# Maximum gap near the Fermi level and maximum atomic spin moment of point defects in crystals that contain oxygen

Below are calculated values of the maximum gap near the Fermi level and maximum atomic spin moment for 14 point defects in crystals that contain oxygen. The method throughout was LDA, run in SIESTA 5.4.2. The crystal structures had been relaxed beforehand with PBEsol.

```
crystal      crystal structure                                                               defect  max. gap near the Fermi level (eV)  max. spin moment of an atom (μB)
Rb2IBrO6                   R3m                                                              16.7% N                                 2.1                              0.83
BeO                   P4_2/mnm                                                              6.25% N                                 6.0                              0.68
Ta2O5                     Cmmm                                                                 5% N                                 1.1                              0.64
GeO2                  P4_2/mnm                                            P-doped, cell of 24 atoms                                 0.6                              0.62
SnO2                  P4_2/mnm  Sn vacancy, +2% biaxial strain in the (001) plane, cell of 23 atoms                                 0.8                              0.60
Al2O3                     C2/m                           Al vacancy (6-fold site), cell of 29 atoms                                 4.7                              0.51
ZnIn4CdO8                F-43m                                         In vacancy, cell of 27 atoms                                 0.9                              0.49
Ba3Sr3P4O16               C2/m                                           Cl-doped, cell of 26 atoms                                 1.8                              0.47
Ga2CdO4                 spinel                                         Cd vacancy, cell of 27 atoms                                 1.6                              0.43
AlGaO3                     R-3                                         Ga vacancy, cell of 39 atoms                                 3.9                              0.42
ZnO                   wurtzite                                           As-doped, cell of 36 atoms                                 0.4                              0.41
NaNO3                     R-3c                                          N vacancy, cell of 39 atoms                                 1.2                              0.37
CaCdO2                   P-4m2                                         Ca vacancy, cell of 31 atoms                                 1.3                              0.34
SnSiO4                     I-4                                           Ag-doped, cell of 30 atoms                                 1.7                              0.18
```

As far as this table goes, knowing the maximum atomic spin moment of a crystal tells one little about its maximum gap near the Fermi level. The maximum atomic spin moment is largest for Rb2IBrO6 with 16.7% N (0.83 μB) and smallest for Ag-doped SnSiO4 (0.18 μB).